Point defects in crystals that contain nitrogen: maximum gap near the Fermi level and maximum atomic spin moment

The table below lists 8 point defects in crystals that contain nitrogen with their maximum gap near the Fermi level and maximum atomic spin moment. All values were calculated with HISS in the unnamed plane-wave code. The geometries come from an earlier relaxation with HSE06.

| crystal | crystal structure | defect | max. gap near the Fermi level (eV) | max. spin moment of an atom (μB) |
|---|---|---|---|---|
| MgSiN2 | Pna2_1 | 6.25% Se | 3.1 | 0.09 |
| ZnN6 | C2 | N vacancy (site 6 of 8), cell of 41 atoms | 3.3 | 0.22 |
| ZrZnN2 | P3m1 | Ge-doped, cell of 36 atoms | 1.3 | 0.28 |
| PdN2O6 | – | N vacancy, sheet, cell of 35 atoms | 4.0 | 0.35 |
| Si3N4 | P31c | Ag-doped, cell of 56 atoms | 4.0 | 0.38 |
| Si2N2O | Cmc2_1 | Cd-doped, cell of 40 atoms | 4.1 | 0.63 |
| TaNO | C2/m | Ge-doped, cell of 36 atoms | 2.5 | 0.65 |
| GaN | zinc blende | Ni-doped, cell of 32 atoms | 2.9 | 1.94 |

In this table there is no clear relation between maximum gap near the Fermi level and maximum atomic spin moment. Taking only the 3 crystals that contain silicon, the mean maximum gap near the Fermi level comes to 3.7 eV. The rest of the table gives 2.8 eV.